Calculated density, elastic constant C12, elastic constant C44 and shear modulus, crystals that contain copper

The table covers 7 crystals that contain copper. Their density, elastic constant C12, elastic constant C44 and shear modulus were not measured but calculated, using r2SCAN as implemented in the unnamed plane-wave code.

```
crystal,structure,density (g/cm³),C12 (GPa),C44 (GPa),shear modulus (GPa)
NiCu6Pt,Fm-3m,11.08,164,92,57.99
AlCuO2,P6_3/mmc,5.14,81,42,88.43
Cu2Se,Pn-3m,4.93,58,0,0.55
Cu4SO,P-43m,5.28,92,2,2.51
AlGaCu2O4,P-3m1,5.75,88,37,76.26
CuCl,zinc blende,4.28,53,13,9.23
AlCd2Cu5,I4/mmm,8.51,47,82,44.70
```

NiCu6Pt came out with the highest density (11.08 g/cm³), while CuCl had the lowest (4.28 g/cm³). In most pairs of crystals, the one with the higher density also had the higher elastic constant C44. Cu2Se and CuCl did not fit this. The density of Cu2Se was higher (4.93 g/cm³ against 4.28 g/cm³), but its elastic constant C44, 0 GPa, was lower than the 13 GPa of CuCl.